The following table holds calculated band gaps for 17 crystals of three elements. The calculations used AM05 and were run in VASP. The crystal structures had been relaxed beforehand with HSE06. The mean atomic mass requires no calculation of the crystal. It follows from the formula alone.

```
crystal,structure,mean atomic mass (u),band gap (eV)
CaTiO3,I4/mcm,27.19,2.3
NbAlO4,C2/m,30.65,3.6
InPF6,R-3,32.47,5.0
InAsF6,R-3,37.97,4.0
CaZrN2,R-3m,39.83,0.4
CaSnO3,I4/mcm,41.36,2.4
InSbF6,R-3,43.82,3.5
LuAlO3,cubic perovskite,49.99,3.0
SrWO4,I4_1/a,55.91,4.5
CuBSe2,I-42d,58.07,1.4
CaHfN2,R-3m,61.65,0.5
BiFeO3,R3c,62.56,0.9
CsGeBr3,Pnma,89.05,2.5
CsSrBr3,Pnma,92.05,4.4
CsSnBr3,Pnma,98.27,2.4
CsBaBr3,Pnma,101.99,4.4
CsPbBr3,Pnma,115.96,2.9
```

The largest band gap in the table belongs to InPF6, the smallest band gap to CaZrN2. Knowing the band gap of a crystal here says little about its mean atomic mass. The series InPF6 5.0 eV, InAsF6 4.0 eV, InSbF6 3.5 eV replaces one element by the next one down its group, and each replacement lowers the band gap.